Screening of crystals of space group I-42d by density and formation energy

We ran r2SCAN+D3(BJ) calculations in the unnamed plane-wave code for 16 crystals of space group I-42d. The table gives the resulting density and formation energy for each of them.

```
crystal     density (g/cm³)  formation energy (eV/atom)
Hf2AlPt2Sb            12.25                       -1.10
Hf2GeN4                9.13                       -1.25
HfGe2N4                7.83                       -0.65
Tl2GeTe                7.30                        0.06
AuBS2                  7.15                       -0.20
Lu2GeTe                6.53                       -0.69
GaCuTe2                6.01                       -0.31
MgHgTe2                5.87                       -0.59
InCuSe2                5.78                       -0.53
ZnSnAs2                5.57                       -0.25
In2GeTe                5.53                       -0.23
AlCuTe2                5.33                       -0.39
ZnGeP2                 4.24                       -0.28
CuBS2                  4.15                       -0.52
Sc2GeTe                3.82                       -0.66
MgGeP2                 3.04                       -0.40
```

The formation energy does not follow the density in any obvious way here.